## Table of bulk modulus, shear modulus and band gap for crystals that contain bismuth

For 8 crystals that contain bismuth, I calculated the bulk modulus, shear modulus and band gap with PBE+D3(BJ) as implemented in the unnamed code. The results are collected in the following table. Unlike the other columns, the mean atomic mass was not calculated but obtained from the formula.

```
crystal            bulk modulus (GPa)  mean atomic mass (u)  shear modulus (GPa)  band gap (eV)
LaBiI2O2 (P4mm)                  33.0                105.61                   21          1.648
CdBiClO2 (P2_1/m)                46.3                 77.77                   19          2.989
Bi3Te2Se (P-3m1)                 40.4                160.19                   24          0.000
TaBiS4 (Cm)                      37.4                 86.36                   18          0.000
BiSbTe3 (C2/m)                   38.1                142.71                   24          0.000
Bi4Te5Se (R3m)                   38.1                155.29                   23          0.315
BiAsF10 (P4/m)                   16.9                 39.49                   12          2.403
Cd2Bi2BrClO4 (Pm)                44.6                 82.21                   18          2.787
```

The mean band gap is 2.475 eV among the 3 crystals that contain oxygen and 0.544 eV among the others. In general, the band gap is smaller where the mean atomic mass is higher, though not in every case. This does not hold for Bi4Te5Se and TaBiS4. Although the mean atomic mass of Bi4Te5Se is higher (155.29 u compared with 86.36 u), its band gap of 0.315 eV is larger than the 0.000 eV of TaBiS4. The band gaps reported here were calculated with PBE+D3(BJ), which usually underestimates them compared with measurement.